The distance to the site's neighbours and change in volume per atom reported here for 7 point defects in crystals that contain iron are calculated values. They were obtained with LAMMPS, using EAM.

| crystal | crystal structure | defect | mean distance to neighbours (Å) | change in volume (%) |
|---|---|---|---|---|
| Fe4Co3Ni | P4/mmm | 16.7% Cu | 2.4760 | 0.879 |
| Fe3Pt | Cu3Au type | Cu-doped, cell of 32 atoms | 2.5514 | −0.298 |
| FeNi3 | Cu3Au type | Zr-doped, cell of 32 atoms | 2.5828 | 1.124 |
| Fe3CoNi8 | Pmmm | 12.5% Al | 2.5847 | 3.731 |
| FeNiPt | P3m1 | 11.1% Co, −1% biaxial strain in the (0001) plane | 2.5940 | −0.021 |
| Fe2CoPt | P-6m2 | 25% Al | 2.6067 | 0.191 |
| FePd | R-3m | 6.25% Ag | 2.6865 | 0.608 |

Within this set, the distances to the site's neighbours and changes in volume per atom show no evident correlation. Of the crystals listed, FePd with 6.25% Ag has the largest distance to the site's neighbours (2.6865 Å) and Fe4Co3Ni with 16.7% Cu the smallest distance to the site's neighbours (2.4760 Å). The distance to the site's neighbours of Zr-doped FeNi3 is 2.5828 Å, close to the 2.5847 Å of Fe3CoNi8 with 12.5% Al, whereas the change in volume per atom is 1.124 % for Zr-doped FeNi3 and 3.731 % for Fe3CoNi8 with 12.5% Al.